# Volume per atom and effective electron mass for crystals of space group Pm, as calculated

The following table holds 15 crystals of space group Pm. For each of them the volume per atom and effective electron mass were calculated with AM05, and the program used was SIESTA 5.4.2.

```
crystal	volume per atom (Å³)	electron mass (mₑ)
CsTl3Pb4Br12	36.9	0.46
Mg3ZnTe2SeS	28.2	0.19
Mg2Zn2Te2SeS	27.1	0.16
MgZn3Te2SeS	26.1	0.13
Na2PNO6	14.3	1.04
SiGe2Sn3N8	14.2	0.20
Hf3SiGe2N8	14.2	0.43
AlGa3In4N8	13.5	0.08
HfSiGe3SnN8	13.4	0.29
HfWO5	12.9	0.69
MgZn5Cd2O8	12.8	0.14
MgZn6CdO8	12.5	0.17
Mg2Zn5CdO8	12.4	0.18
Mg3Zn5O8	12.0	0.23
SiGePb2O8	11.6	0.77
```

If we sort the crystals by effective electron mass, their volume per atom follows no clear pattern. Of all the crystals in the table, Na2PNO6 has the largest effective electron mass, 1.04 mₑ, and AlGa3In4N8 the smallest, 0.08 mₑ. Splitting the table in two, we find a mean effective electron mass of 0.17 mₑ for the 7 crystals that contain magnesium and of 0.49 mₑ for the rest.

These calculations say nothing about whether each crystal can be made. Several are known only on paper.